Calculated formation energy, effective hole mass and minimum direct gap of crystals of four elements

Listed here are 8 crystals of four elements with their formation energy, effective hole mass and minimum direct gap. All values were calculated with PBE in SIESTA.

| crystal | structure | formation energy (eV/atom) | hole mass (mₑ) | minimum direct gap (eV) |
|---|---|---|---|---|
| YAlGa2O6 | R3 | -2.505 | 2.05 | 3.423 |
| Al5Sb2As2P | R3m | -0.351 | 0.22 | 0.553 |
| ScAlInN3 | P2_1 | -1.130 | 1.79 | 2.641 |
| Al2InBN4 | Pm | -0.823 | 0.65 | 2.111 |
| Y3AlGa2N6 | Cm | -1.217 | 2.35 | 1.809 |
| BaZrAl2S6 | I-42m | -1.315 | 0.38 | 0.414 |
| Ge4SnTe4S | R3m | -0.183 | 0.22 | 0.689 |
| Al5InAs3P3 | Cm | -0.495 | 0.26 | 1.401 |

There is a tendency for the formation energy to be lower where the effective hole mass is larger. Compared with BaZrAl2S6, ScAlInN3 has the larger effective hole mass (1.79 mₑ against 0.38 mₑ), but its formation energy, -1.130 eV/atom, is higher than the -1.315 eV/atom of BaZrAl2S6. For formation energy, the extremes are Ge4SnTe4S with -0.183 eV/atom and YAlGa2O6 with -2.505 eV/atom. Whether every crystal listed here can actually be made is not something these calculations reveal, and some are known only on paper.